The following table holds calculated distance to the site's neighbours and change in volume per atom for 17 point defects in crystals that contain selenium. We run all calculations with PBE+D3(BJ) in the unnamed plane-wave code.

```
crystal      crystal structure                                                                defect  mean distance to neighbours (Å)  change in volume (%)
HfSnSe2S2                 P3m1                                             I-doped, cell of 24 atoms                           2.9472                  2.75
WTeSe                   P6_3mc  Sn-doped, −1.5% biaxial strain in the (0001) plane, cell of 24 atoms                           2.8135                  1.74
TaNb3Se4S4                P3m1                                            In-doped, cell of 36 atoms                           2.7504                  1.73
ZrHf2Se6                  C2/m                                            Te-doped, cell of 54 atoms                           2.8664                  0.70
Ga4TeSe3                  P3m1                                            Br-doped, cell of 32 atoms                           2.6827                  0.60
ZrSnSe4                  P-3m1                                                              11.1% In                           2.7795                 -0.06
Sn3Se2S4                 P-3m1                                            As-doped, cell of 36 atoms                           2.7140                 -0.15
ZrTiSe2S2                 P3m1                                            As-doped, cell of 24 atoms                           2.5428                 -0.31
HfTaTeSe3                   Pm                                            Cl-doped, cell of 24 atoms                           2.6147                 -0.33
Sn4Se3S5                    Pm                                                              12.5% Nb                           2.5416                 -0.37
Hf2TeSe2S                 P3m1                                            Sb-doped, cell of 24 atoms                           2.9567                 -0.70
In4Se3S                   P3m1                                            As-doped, cell of 32 atoms                           2.5986                 -0.71
NbMoSeS3                  P3m1                                             P-doped, cell of 24 atoms                           2.4306                 -0.79
AlGaIn2Se3S               P3m1                                            Fe-doped, cell of 32 atoms                           2.3900                 -1.09
Ti3Te2Se4                P-3m1                                             P-doped, cell of 36 atoms                           2.3944                 -1.22
MoSeS                      R3m    As-doped, −3% biaxial strain in the (0001) plane, cell of 36 atoms                           2.5147                 -1.51
TaSeS                     P3m1                                             P-doped, cell of 36 atoms                           2.4684                 -1.75
```

The table shows a tendency for change in volume per atom and distance to the site's neighbours to rise together. Compare Br-doped Ga4TeSe3 with Sb-doped Hf2TeSe2S: Br-doped Ga4TeSe3 has the larger change in volume per atom, 0.60 % against -0.70 %, while its distance to the site's neighbours of 2.6827 Å is smaller than the 2.9567 Å of Sb-doped Hf2TeSe2S. On average, the distance to the site's neighbours comes to 2.8462 Å for the 4 crystals that contain hafnium and to 2.5862 Å for the rest.